### Calculated formation energy, minimum direct gap and reflectance at 589 nm of crystals of three elements

We calculated the formation energy, minimum direct gap and reflectance at 589 nm of 14 crystals of three elements. The calculations used PBEsol and were run in VASP. The mean atomic mass is not a result of the calculations. It follows from the formula.

| crystal | structure | mean atomic mass (u) | formation energy (eV/atom) | minimum direct gap (eV) | reflectance at 589 nm (%) |
|---|---|---|---|---|---|
| CsCdF3 | cubic perovskite | 60 | -2.46 | 4.336 | 6 |
| SrSiO3 | cubic perovskite | 33 | -2.92 | 3.597 | 12 |
| YAlO3 | cubic perovskite | 33 | -3.34 | 3.396 | 15 |
| ScAgO2 | R-3m | 46 | -2.35 | 2.692 | 22 |
| NaNbO3 | P4mm | 33 | -2.59 | 2.568 | 20 |
| TiSnF6 | Fm-3m | 35 | -2.99 | 2.472 | 8 |
| Ba3PbO4 | Amm2 | 85 | -2.30 | 2.361 | 20 |
| TiGeO3 | cubic perovskite | 34 | -2.10 | 2.074 | 33 |
| VTlF8 | Amm2 | 41 | -2.31 | 2.042 | 13 |
| Mg5CdO6 | P-6m2 | 27 | -2.41 | 1.740 | 11 |
| Si3Sn3N8 | Pm | 39 | -0.42 | 1.434 | 19 |
| GaInS3 | Cc | 56 | -0.61 | 1.240 | 24 |
| CaWSe4 | I4_1/a | 90 | -0.62 | 0.373 | 35 |
| Ge4Te3Se | Pm | 94 | -0.12 | 0.299 | 70 |

Crystals with a higher formation energy mostly have a higher reflectance at 589 nm as well. An exception to the trend: CsCdF3 has a higher formation energy than YAlO3 (-2.46 eV/atom against -3.34 eV/atom), but a lower reflectance at 589 nm (6 % against 15 %). The reflectance at 589 nm ranges from 6 % for CsCdF3 to 70 % for Ge4Te3Se.